## Crystals of space group P-4m2 that contain fluorine: mean nearest-neighbour distance, formation energy and band gap

The numbers in this table are calculated, not measured: mean nearest-neighbour distance, formation energy and band gap for 14 crystals of space group P-4m2 that contain fluorine, from PBEsol runs in GPAW 26.7.0.

| crystal | mean nearest-neighbour distance (Å) | formation energy (eV/atom) | band gap (eV) |
|---|---|---|---|
| Y3Ge2F | 2.597 | -1.287 | 0.000 |
| HfMoN2F2 | 2.151 | -1.553 | 0.000 |
| Y3Si2F | 2.590 | -1.156 | 0.000 |
| Ti2HF | 1.884 | -1.135 | 0.000 |
| Lu3Si2F | 2.522 | -1.029 | 0.000 |
| Y3SiGeF | 2.590 | -1.222 | 0.000 |
| Ni2NF | 1.869 | -0.422 | 0.000 |
| Zr2HF | 2.048 | -1.248 | 0.000 |
| HfSnN2F2 | 2.119 | -1.631 | 1.570 |
| HfTiN2F2 | 2.101 | -2.132 | 2.217 |
| CsRb3Ag2Bi2F12 | 2.457 | -2.231 | 2.343 |
| Cs3RbAg2Bi2F12 | 2.466 | -2.253 | 2.457 |
| ZrHfN2F2 | 2.218 | -2.398 | 3.366 |
| CsKAl2F8 | 1.897 | -3.212 | 6.518 |

We see no clear connection between band gap and mean nearest-neighbour distance for these crystals. The mean nearest-neighbour distance runs from 1.869 Å for Ni2NF up to 2.597 Å for Y3Ge2F.

Usually the band gaps from PBEsol fall below the measured ones.